**Band gap and volume per atom in crystals that contain calcium, computed values**

This table holds the band gap and volume per atom of 17 crystals that contain calcium. The numbers come from optB88-vdW calculations run in CP2K.

```
crystal             structure  band gap (eV)  volume per atom (Å³)
CaF2                 fluorite            7.2                13.743
Ca2ZrHfO6               Fm-3m            3.5                13.822
BaCaZrHfO6              F-43m            3.5                14.361
CaZrO3       cubic perovskite            3.3                14.164
Ca2PI                    R-3m            1.7                29.695
Ca2ZnN2                I4/mmm            0.7                16.205
Ca3SbN                  Pm-3m            0.4                22.961
CaSiTe3                   R3m            0.0                30.488
SrCaN                    P2/c            0.0                26.377
CaZrIn10Rh2              Pmmm            0.0                23.230
CaIn2                P6_3/mmc            0.0                27.762
CaP3                     C2/m            0.0                20.384
CaSi2                  I4/mmm            0.0                24.080
CaSn                     Cmcm            0.0                30.947
CaGe2                  I4/mmm            0.0                25.534
CaCdPt2               Heusler            0.0                19.281
Ca2In                    Pnma            0.0                31.464
```

Of all crystals in the table, Ca2In has the largest volume per atom (31.464 Å³). CaF2 has the smallest volume per atom (13.743 Å³). As a rule, a larger volume per atom comes with a smaller band gap. There may be exceptions. The trend is not strict. For Ca2PI the volume per atom is 29.695 Å³, for CaCdPt2 it is 19.281 Å³. So Ca2PI has the larger volume per atom. But the band gap of Ca2PI (1.7 eV) is larger than that of CaCdPt2 (0.0 eV). Group the crystals by whether they contain oxygen. The 3 that do have a mean volume per atom of 14.116 Å³. Those that do not have a mean of 24.439 Å³. The volume per atom of CaF2 is 13.743 Å³. That of Ca2ZrHfO6 is 13.822 Å³, almost the same. Still, their band gap values differ clearly: 7.2 eV and 3.5 eV.